This table gives density of states near the Fermi level, band gap and mean nearest-neighbour distance for 7 crystals of space group P6_3mc. The values are not measured. They were calculated with PBE+D3(BJ), using VASP.

```
crystal  DOS within 0.2 eV of the Fermi level (states/eV per atom)  band gap (eV)  mean nearest-neighbour distance (Å)
Si2GeC                                                         0.2            0.0                                 2.04
TiSeS                                                          0.3            0.0                                 2.47
GePb2C                                                         0.4            0.0                                 2.46
SnTe2                                                          0.5            0.0                                 3.00
PtSeS                                                          0.6            0.0                                 2.48
SnTeS                                                          0.7            0.0                                 2.82
NbTeS                                                          1.1            0.0                                 2.57
```

The density of states near the Fermi level and the mean nearest-neighbour distance tend to rise together: a higher density of states near the Fermi level usually goes with a larger mean nearest-neighbour distance. The tendency does not hold for NbTeS and SnTe2. For NbTeS, the density of states near the Fermi level is 1.1 states/eV per atom and the mean nearest-neighbour distance is 2.57 Å. For SnTe2, they are 0.5 states/eV per atom and 3.00 Å. So NbTeS has the higher density of states near the Fermi level but the smaller mean nearest-neighbour distance.

Measured band gaps are usually larger than those calculated with PBE+D3(BJ).